The table covers 8 point defects in crystals that contain selenium. Their density of states near the Fermi level, defect formation energy and outward shift of the neighbours were not measured but calculated, using r2SCAN as implemented in the unnamed plane-wave code.

```
crystal    crystal structure                                                            defect  DOS within 0.4 eV of the Fermi level (states/eV per atom)  defect formation energy (eV)  mean outward shift of neighbours (Å)
KNi2Se2               I4/mmm                                      Ni vacancy, cell of 24 atoms                                                        1.0                         0.117                                   0.0
AgSe             zinc blende                                      Se vacancy, cell of 31 atoms                                                        0.8                         0.204                                   0.6
NiSbSe                 P2_13                               Ni-on-Se antisite, cell of 24 atoms                                                        0.5                         2.216                                  -0.1
Cu3SbSe4               I-42m                               Cu-on-Sb antisite, cell of 32 atoms                                                        0.5                         0.374                                  -0.2
TaMo3Se8                   –                 Se vacancy (site 4 of 4), sheet, cell of 35 atoms                                                        0.4                         2.858                                  -0.1
PtTeSe                  P3m1                               Se-on-Pt antisite, cell of 27 atoms                                                        0.3                         1.871                                   0.2
Ge2TeSe2S                  –  S-on-Ge antisite (next to 2 S and 4 Se), sheet, cell of 36 atoms                                                        0.3                         1.877                                   0.0
Sc5As4Se                I4/m              Sc vacancy (next to 5 As and 1 Se), cell of 29 atoms                                                        0.1                         4.088                                   0.0
```

The defect formation energy ranged from 0.117 eV for the Ni vacancy in KNi2Se2 to 4.088 eV for the Sc vacancy in Sc5As4Se. Where the defect formation energy was higher, the density of states near the Fermi level was mostly lower. Not every pair followed it. The Ni-on-Se antisite in NiSbSe had a higher defect formation energy than the Se-on-Pt antisite in PtTeSe (2.216 eV against 1.871 eV), but a density of states near the Fermi level of 0.5 states/eV per atom, which was higher than the 0.3 states/eV per atom of the Se-on-Pt antisite in PtTeSe. The defects were neutral, and their energies are for atoms exchanged with the pure elements.